A survey of Drude plasma energy and volume per atom in crystals with the hcp structure

For 9 crystals with the hcp structure we collect here the Drude plasma energy and volume per atom, obtained from calculations with PBE in VASP 6.6.1.

| crystal | Drude plasma energy (eV) | volume per atom (Å³) |
|---|---|---|
| Tc | 8.078 | 14.4 |
| Bi | 8.971 | 31.6 |
| Sc | 3.767 | 24.6 |
| Ag | 8.896 | 17.9 |
| Zn | 9.030 | 15.2 |
| Al | 12.835 | 16.6 |
| Ir | 9.061 | 14.6 |
| Pb | 8.378 | 31.9 |
| Sn | 9.854 | 27.7 |

The volume per atom is largest for Pb (31.9 Å³) and smallest for Tc (14.4 Å³). No clear connection between the volume per atom and the Drude plasma energy emerges from these data.

Volumes from PBE tend to be slightly larger than measured values, so the densities come out slightly too low.